### Computed change in volume per atom and distance to the site's neighbours across point defects in crystals that contain sulfur

The table lists the change in volume per atom and distance to the site's neighbours of 11 point defects in crystals that contain sulfur, calculated with PBE+D3(BJ) in Quantum ESPRESSO.

| crystal | crystal structure | defect | change in volume (%) | mean distance to neighbours (Å) |
|---|---|---|---|---|
| SnS2 | CdI2 type | 11.1% Al, −2.4% biaxial strain in the (0001) plane | -4.03 | 2.44 |
| GaInS2 | P-6m2 | Mg-doped, cell of 32 atoms | -1.18 | 2.52 |
| In8Te3Se3S2 | P3m1 | 12.5% Si | -1.87 | 2.52 |
| Ga6In2Se5S3 | P3m1 | 16.7% Cd | 0.61 | 2.62 |
| Bi2Sb2Se3S3 | Pm | 16.7% P | -1.14 | 2.67 |
| Ga3InSe2S2 | P3m1 | 25% Br | 0.42 | 2.76 |
| Sb2AsS2 | C2/m | Te-doped, cell of 30 atoms | 0.73 | 2.83 |
| In4Se3S | C2/m | 12.5% Pb | 2.37 | 2.84 |
| MgZn4S5 | R3m | 20% I | 11.75 | 2.89 |
| In8Te2Se3S3 | P3m1 | 12.5% Pb | 2.31 | 2.93 |
| Sn2SeS3 | P3m1 | Sb-doped, cell of 24 atoms | 0.74 | 2.95 |

On the whole, the change in volume per atom rises with the distance to the site's neighbours. For Sb-doped Sn2SeS3 and In4Se3S with 12.5% Pb the order is different: Sb-doped Sn2SeS3 has the larger distance to the site's neighbours (2.95 Å versus 2.84 Å), while its change in volume per atom (0.74 %) is smaller than that of In4Se3S with 12.5% Pb (2.37 %). Of all the entries, Sb-doped Sn2SeS3 has the largest distance to the site's neighbours, at 2.95 Å. The smallest distance to the site's neighbours, 2.44 Å, is found for SnS2 with 11.1% Al.